This table reports the defect formation energy and gap between filled and empty levels of 13 point defects in crystals that contain gallium, calculated with PBE+D3(BJ) using VASP 6.6.1.

<table>
<tr><th>crystal</th><th>crystal structure</th><th>defect</th><th>defect formation energy (eV)</th><th>gap between filled and empty levels (eV)</th></tr>
<tr><td>GaSe</td><td>R3m</td><td>Ga-on-Se antisite (site 1 of 2), cell of 52 atoms</td><td>4.2</td><td>0.000</td></tr>
<tr><td>Ga4Se3S</td><td>P3m1</td><td>Ga-on-S antisite, cell of 32 atoms</td><td>3.1</td><td>0.000</td></tr>
<tr><td>Ga3InTeSe3</td><td>P3m1</td><td>Se vacancy (site 1 of 3), −2.4% biaxial strain in the (0001) plane, cell of 31 atoms</td><td>3.0</td><td>0.091</td></tr>
<tr><td>Ga4TeSe2S</td><td>P3m1</td><td>Ga-on-Se antisite (site 2 of 2), cell of 32 atoms</td><td>2.8</td><td>0.000</td></tr>
<tr><td>Ga2SeS</td><td>P-6m2</td><td>Se-on-Ga antisite (next to 1 Ga and 3 S), cell of 32 atoms</td><td>2.6</td><td>0.000</td></tr>
<tr><td>Ga8TeSe7</td><td>P3m1</td><td>Ga vacancy (site 7 of 8), cell of 47 atoms</td><td>2.5</td><td>0.000</td></tr>
<tr><td>Ga4Te2SeS</td><td>P3m1</td><td>Ga vacancy (site 4 of 4), cell of 31 atoms</td><td>1.8</td><td>0.000</td></tr>
<tr><td>Ga2TeSe</td><td>P3m1</td><td>Ga vacancy (site 4 of 8), cell of 47 atoms</td><td>1.6</td><td>0.000</td></tr>
<tr><td>Ga3InTe4</td><td>P3m1</td><td>Te interstitial, cell of 33 atoms</td><td>1.2</td><td>0.089</td></tr>
<tr><td>Ga3InTe2Se2</td><td>P3m1</td><td>Ga-on-In antisite, cell of 32 atoms</td><td>−0.3</td><td>0.177</td></tr>
<tr><td>Ga4SeS3</td><td>Imm2</td><td>S-on-Se antisite, cell of 32 atoms</td><td>−0.4</td><td>1.355</td></tr>
<tr><td>Ga4TeSe3</td><td>P3m1</td><td>Se-on-Te antisite, cell of 32 atoms</td><td>−0.7</td><td>0.458</td></tr>
<tr><td>Ga4Te3S</td><td>P3m1</td><td>S-on-Te antisite (site 2 of 3), cell of 32 atoms</td><td>−0.7</td><td>0.318</td></tr>
</table>

Crystals with a higher defect formation energy tend to have a smaller gap between filled and empty levels. An exception is the Se vacancy in Ga3InTeSe3: its defect formation energy (3.0 eV) is higher than that of the Ga vacancy in Ga2TeSe (1.6 eV), yet its gap between filled and empty levels, 0.091 eV, is larger than that of the Ga vacancy in Ga2TeSe (0.000 eV). Defect energies are for neutral defects, with atoms exchanged with the pure elements.